Calculated work function and density of states near the Fermi level for films with (110) faces

For 15 films with (110) faces, the work function and density of states near the Fermi level were computed at the r2SCAN level with VASP. The table gives the results.

```
crystal        crystal structure    film  work function (eV)  DOS within 0.2 eV of the Fermi level (states/eV per atom)
PtSn4(110)                  Ccce  11.2 Å                4.21                                                       0.38
Nb8Sn(110)                I4/mmm  13.9 Å                4.54                                                       1.16
W6C5(110)                   C2/m   4.4 Å                4.29                                                       0.47
TaAl5Rh4(110)             P4/mmm   8.3 Å                4.67                                                       0.46
Sn(110)                      fcc   8.4 Å                4.06                                                       0.61
VO2(110)                  rutile   9.6 Å                5.72                                                       0.36
Al3Ru2(110)               I4/mmm   8.7 Å                4.61                                                       0.43
CdO(110)               rock salt   8.3 Å                4.91                                                       0.14
Ta2W2Mo3(110)               C2/m  13.1 Å                4.49                                                       0.64
Al2RhIr(110)              P4/mmm   8.4 Å                5.02                                                       0.41
TaAlCo2(110)             Heusler   8.3 Å                4.64                                                       0.56
Sc5As4Se(110)               I4/m  12.1 Å                3.78                                                       0.22
AlRu2W(110)              Heusler   8.6 Å                4.72                                                       0.60
CrAl(110)                 P4/nmm  12.6 Å                4.66                                                       0.57
PdPt2(110)                I4/mmm   7.8 Å                5.46                                                       1.68
```

- Of all entries, VO2(110) has the largest work function, 5.72 eV, and Sc5As4Se(110) the smallest, 3.78 eV.
- We find no clear link between the work function and the density of states near the Fermi level for this set of crystals.
- Among the 3 crystals that contain tin, the work function averages 4.27 eV. Outside this group the average is 4.75 eV.
- Nb8Sn(110) and Al3Ru2(110) nearly match in work function (4.54 eV and 4.61 eV). In density of states near the Fermi level they are clearly apart, with 1.16 states/eV per atom for Nb8Sn(110) and 0.43 states/eV per atom for Al3Ru2(110).